Lattice parameter a and Fermi velocity for a set of crystals of space group Pmmm

Here are the lattice parameter a and Fermi velocity I calculated for 6 crystals of space group Pmmm, using optB86b-vdW as implemented in VASP.

| crystal | a (Å) | mean Fermi velocity (×10⁵ m/s) |
|---|---|---|
| Zn2NiPd | 2.80 | 8.08 |
| NiCuPdSn | 3.76 | 5.82 |
| MnNiPdPt | 3.68 | 3.10 |
| FeNiPdPt | 3.64 | 2.88 |
| NiPdPtRu | 3.79 | 2.82 |
| CoNiPdPt | 3.60 | 2.57 |

The lattice parameter a ranges from 2.80 Å for Zn2NiPd up to 3.79 Å for NiPdPtRu. The lattice parameter a and the Fermi velocity do not seem to be connected in any obvious way here.

These calculations do not settle whether each of these crystals can be made, and some of them exist only on paper.